This table gives the Fermi velocity and density of states near the Fermi level of 12 crystals of two elements, as obtained from rSCAN calculations carried out in VASP. All structures were taken from an earlier relaxation with PBEsol. The column with the mean atomic mass contains no calculated values. These follow from the formula of each crystal.

```
crystal     structure  mean atomic mass (u)  mean Fermi velocity (×10⁵ m/s)  DOS within 0.2 eV of the Fermi level (states/eV per atom)
W2Mo        CdI2 type                   155                             8.4                                                        0.4
Pb3C            P-4m2                   158                             7.0                                                        0.5
PtGe2        fluorite                   113                             8.1                                                        0.4
In2Au    antifluorite                   142                            12.1                                                        0.3
SiGe2        fluorite                    58                            12.6                                                        0.5
NbC         rock salt                    52                             8.6                                                        0.3
Co3Cu           P-6m2                    60                             3.0                                                        0.9
ScAg2          I4/mmm                    87                             5.5                                                        0.4
CrP         NiAs type                    41                             3.9                                                        0.5
ZrPd2          I4/mmm                   101                             4.2                                                        0.6
BePd2          I4/mmm                    74                             8.8                                                        0.3
Al2Mo       CdI2 type                    50                             4.4                                                        0.5
```

Looking down the table, one sees that the Fermi velocity mostly runs opposite to the density of states near the Fermi level: crystals with a higher density of states near the Fermi level usually have a lower Fermi velocity. SiGe2 is an exception to this trend: its density of states near the Fermi level is higher than that of W2Mo (0.5 states/eV per atom against 0.4 states/eV per atom), yet its Fermi velocity is higher (12.6 ×10⁵ m/s against 8.4 ×10⁵ m/s). At the two ends of the range in Fermi velocity are SiGe2, with 12.6 ×10⁵ m/s, and Co3Cu, with 3.0 ×10⁵ m/s.